The rows hold 11 crystals of space group R-3c that contain oxygen. Their minimum direct gaps are calculated values, obtained with PBEsol in GPAW 26.7.0. The structures were relaxed beforehand with PBE. The mean atomic mass was not computed. It is read off the chemical formula.

| crystal | minimum direct gap (eV) | mean atomic mass (u) |
|---|---|---|
| Al2O3 | 5.68 | 20.39 |
| CaCO3 | 5.09 | 20.02 |
| ZnCO3 | 4.41 | 25.08 |
| Sc2O3 | 4.19 | 27.58 |
| CdCO3 | 3.46 | 34.48 |
| LiTaO3 | 3.21 | 47.18 |
| LuYO3 | 2.96 | 62.37 |
| Sr3MgPtO6 | 2.54 | 52.57 |
| Sr3ZnPtO6 | 2.52 | 56.30 |
| Sr3CdPtO6 | 2.06 | 60.58 |
| LaCrO3 | 1.35 | 47.78 |

The largest minimum direct gap belongs to Al2O3 (5.68 eV), and the smallest minimum direct gap to LaCrO3 (1.35 eV). Where the mean atomic mass is higher, the minimum direct gap is mostly smaller. LuYO3 breaks the tendency. With 62.37 u, its mean atomic mass is higher than the 47.78 u of LaCrO3. Its minimum direct gap of 2.96 eV is larger than the 1.35 eV of LaCrO3. The crystals that contain platinum, 3 of them, have a mean minimum direct gap of 2.37 eV. For those that do not, it is 3.79 eV. These calculations do not show whether all of these crystals can be made. Some exist only on paper.